Using VASP 6.6.1 and PBE+D3(BJ), we determined the effective hole mass and band gap of 9 crystals that contain silver. The table summarizes these results. The geometries were taken from an earlier relaxation with PBEsol. Values of the mean atomic mass were taken from the formula of each crystal rather than from the calculations.

| crystal | structure | hole mass (mₑ) | band gap (eV) | mean atomic mass (u) |
|---|---|---|---|---|
| NaLiAg6I8 | F-43m | 0.55 | 1.9 | 105.8 |
| MgAg2SiS4 | I-4 | 1.12 | 1.8 | 49.5 |
| Ag8S3O | F-43m | 0.53 | 1.2 | 81.3 |
| LiInAg6S4 | I222 | 0.87 | 1.1 | 74.8 |
| Cs2AgBiIBr5 | I4mm | 0.33 | 1.0 | 110.9 |
| LiAgCS3 | Cc | 1.02 | 1.0 | 37.2 |
| LiAgSe3C | Cc | 0.79 | 0.8 | 60.6 |
| Ag5BrCl4 | I4/mmm | 0.50 | 0.6 | 76.1 |
| Ag8SO3 | F-43m | 0.47 | 0.4 | 78.6 |

The mean atomic mass tended to fall as the effective hole mass rose. Against this tendency, the effective hole mass of NaLiAg6I8 (0.55 mₑ) exceeded that of Ag5BrCl4 (0.50 mₑ), while the mean atomic mass of NaLiAg6I8, at 105.8 u, was higher than that of Ag5BrCl4, at 76.1 u. The largest effective hole mass in the table was found for MgAg2SiS4, at 1.12 mₑ, and the smallest for Cs2AgBiIBr5, at 0.33 mₑ.